Here we list minimum direct gaps for 12 crystals that contain magnesium. The calculations used G0W0@PBE and were run in VASP 6.6.1. Before these calculations, all structures had been relaxed with PBEsol. Mean atomic mass comes from the chemical formula, not from the calculations.

| crystal | structure | mean atomic mass (u) | minimum direct gap (eV) |
|---|---|---|---|
| MgInSe2I | P2/m | 84.8 | 1.56 |
| MgZnAsI | P3m1 | 72.9 | 1.42 |
| Mg3Sb2 | Pn-3m | 63.3 | 1.01 |
| Mg3Se2S | P3m1 | 43.8 | 4.23 |
| Na4Mg2SeS3 | Fmm2 | 31.6 | 4.33 |
| MgZnO2 | I-42d | 30.4 | 3.83 |
| MgZnO2 | R-3m | 30.4 | 4.94 |
| SrMgO4 | I422 | 29.3 | 4.95 |
| Mg3ZnO4 | P4/mmm | 25.3 | 5.68 |
| MgF2 | P3_121 | 20.8 | 11.32 |
| Mg2VBO6 | R3 | 20.6 | 5.31 |
| Mg2FeH6 | Fm-3m | 12.3 | 2.95 |

As a rule of thumb, a larger minimum direct gap comes with a lower mean atomic mass in this table. Some crystals do not follow it. MgZnO2 (R-3m) is an exception. Its minimum direct gap is larger than that of Mg2FeH6 (4.94 eV against 2.95 eV). Yet its mean atomic mass is higher: 30.4 u against 12.3 u. Likewise, MgInSe2I has a larger minimum direct gap than Mg3Sb2, 1.56 eV against 1.01 eV, but a higher mean atomic mass, 84.8 u against 63.3 u. The minimum direct gap is largest for MgF2 and smallest for Mg3Sb2. The values are 11.32 eV and 1.01 eV.